Here are 9 crystals that contain silicon, each with its volume per atom, Young's modulus and elastic constant C13. The numbers come from calculations with r2SCAN, run in the unnamed plane-wave code.

\begin{tabular}{lrrr}
\hline
crystal & volume per atom (Å³) & Young's modulus (GPa) & C13 (GPa) \\
\hline
Nb2SiC (P4/mmm) & 14.115 & 299.1 & 81.3 \\
HfSiS (P4/nmm) & 16.623 & 239.3 & 81.7 \\
Si13Ge (R3) & 20.324 & 164.7 & 41.5 \\
Si11Ge (R3) & 20.340 & 162.9 & 34.4 \\
Si3Ge (P3m1) & 20.711 & 158.9 & 31.0 \\
TiNbSi (P3m1) & 17.353 & 95.0 & 106.8 \\
HfWSi (P3m1) & 17.772 & 94.2 & 141.0 \\
SiSn (R-3m) & 27.109 & 72.4 & 35.6 \\
Li2HgSiTe4 (I-42m) & 30.593 & 32.2 & 21.8 \\
\hline
\end{tabular}

The volume per atom is largest for Li2HgSiTe4 (30.593 Å³) and smallest for Nb2SiC (14.115 Å³). As a rule, the volume per atom is smaller where the elastic constant C13 is higher. HfWSi and Nb2SiC break the pattern. The elastic constant C13 of HfWSi, 141.0 GPa, is higher than the 81.3 GPa of Nb2SiC. Even so, its volume per atom is larger: 17.772 Å³ against 14.115 Å³.